For 8 films with (110) faces that contain selenium I calculated the minimum direct gap and ionisation energy with LAK, using VASP 6.6.1, and collected the results in the table below. The crystal structures were relaxed beforehand with PBE, not with the method used for these values.

| crystal | crystal structure | film | minimum direct gap (eV) | ionisation energy (eV) |
|---|---|---|---|---|
| Y2Si2SeO6(110) | – | 11 Å, Se at the surface | 4.572 | 6.8 |
| GeSe2(110) | I-42d | 15.0 Å | 1.867 | 6.5 |
| Cd3Se2S(110) | Cmc2_1 | 12.7 Å | 1.943 | 6.2 |
| CdSe(110) | zinc blende | 13.2 Å | 1.708 | 6.1 |
| InAgSe2(110) | I-42d | 10.9 Å | 1.397 | 5.9 |
| HgSe(110) | zinc blende | 20.0 Å | 0.229 | 5.5 |
| MgSe(110) | rock salt | 9.7 Å | 1.445 | 5.1 |
| PbSe(110) | rock salt | 13.1 Å | 1.400 | 4.9 |

- There is a general tendency for the minimum direct gap to be larger when the ionisation energy is higher, but it is a tendency, not a strict rule.
- Compare InAgSe2(110) with MgSe(110). Although InAgSe2(110) has the higher ionisation energy, 5.9 eV against 5.1 eV, its minimum direct gap of 1.397 eV is smaller than that of MgSe(110), 1.445 eV.
- The minimum direct gap ranges from 0.229 eV for HgSe(110) up to 4.572 eV for Y2Si2SeO6(110).